The table below lists the interlayer binding energy, ionisation energy and electron affinity of 7 sheets that contain tellurium, calculated with PBE+D3(BJ) in GPAW 26.7.0.

| crystal | form | binding energy of the two layers (J/m²) | ionisation energy (eV) | electron affinity (eV) |
|---|---|---|---|---|
| MoTe2 | turned 180°, Te over a hollow | 0.498 | 4.807 | 3.79 |
| InTe | parallel, Te over In | 0.305 | 5.041 | 4.02 |
| PtTe2 | turned 180°, Te over Te | 0.273 | 4.546 | 4.23 |
| Sb2Te3 | parallel, Te over Te | 0.244 | 4.709 | 4.16 |
| MnBi2Te4 | turned 180°, Te over Te | 0.237 | 4.528 | 4.06 |
| Bi2Te3 | parallel, Te over Te | 0.229 | 5.096 | 4.31 |
| Bi2TeSe2 | parallel, Se over Se | 0.217 | 5.620 | 4.71 |

Crystals with a larger electron affinity generally have a lower interlayer binding energy. Against this tendency, the interlayer binding energy of PtTe2 is higher than that of MnBi2Te4, 0.273 J/m² as opposed to 0.237 J/m², even though PtTe2 has the larger electron affinity of the two (4.23 eV as opposed to 4.06 eV).

At 0.498 J/m², MoTe2 has the highest interlayer binding energy in the table, and Bi2TeSe2, at 0.217 J/m², has the lowest. Separating the 3 crystals that contain bismuth from the rest gives mean interlayer binding energy values of 0.228 J/m² and 0.330 J/m² respectively.